Band gaps of crystals of two elements

VASP calculations at the HSEsol level gave the band gaps of 14 crystals of two elements shown in the table. The crystal structures had been relaxed with PBE+D3(BJ) before these calculations. The mean atomic mass is not a result of the calculations. It follows directly from the chemical formula.

| crystal | structure | band gap (eV) | mean atomic mass (u) |
|---|---|---|---|
| ZrCl3 | P6_3/mcm | 0.000 | 49.4 |
| As2Se3 | P2_1/c | 1.517 | 77.4 |
| VCl2 | CdI2 type | 3.674 | 40.6 |
| TeSe2 | C2 | 0.625 | 95.2 |
| CdCl2 | R-3m | 4.685 | 61.1 |
| HgSe | P3_221 | 1.140 | 139.8 |
| Bi2Se3 | R-3m | 0.498 | 131.0 |
| SiS2 | Ibam | 3.654 | 30.7 |
| HgS | NiAs type | 0.000 | 116.3 |
| RuSe2 | P6_3/mmc | 0.000 | 86.3 |
| GaSe | P6_3/mmc | 1.638 | 74.3 |
| PtTe2 | CdI2 type | 0.000 | 150.1 |
| WSe2 | P6_3/mmc | 1.313 | 113.9 |
| SnF4 | I4/mmm | 5.089 | 38.9 |

For most crystals in the table, a larger band gap corresponds to a lower mean atomic mass. This does not hold for WSe2 and ZrCl3: WSe2 has the larger band gap of the two, 1.313 eV compared with 0.000 eV, while its mean atomic mass of 113.9 u is higher than the 49.4 u of ZrCl3.